Calculated lattice parameter b, density, band gap and volume per atom for 8 crystals of space group Pnma that contain lead are tabulated here. Method: PBEsol, program: GPAW.

```
crystal  b (Å)  density (g/cm³)  band gap (eV)  volume per atom (Å³)
PbF2     3.857              8.6          4.147                15.724
ZrPb     4.447             10.5          0.000                23.706
PbCl2    4.477              6.1          3.708                25.434
PbBr2    4.675              6.8          3.011                29.782
SrInPb   4.853              7.3          0.000                30.883
PbI2     4.921              6.9          2.167                37.085
PbCO3    5.156              6.7          3.205                13.265
Sr2Pb    5.424              5.6          0.000                37.613
```

Where the density is higher, the lattice parameter b is smaller in most cases. The comparison between PbI2 and PbCl2 breaks the pattern. The density is 6.9 g/cm³ for PbI2 and 6.1 g/cm³ for PbCl2, but the lattice parameter b of PbI2, 4.921 Å, is larger than the 4.477 Å found for PbCl2. Of all entries, Sr2Pb has the largest lattice parameter b at 5.424 Å, while PbF2 has the smallest at 3.857 Å.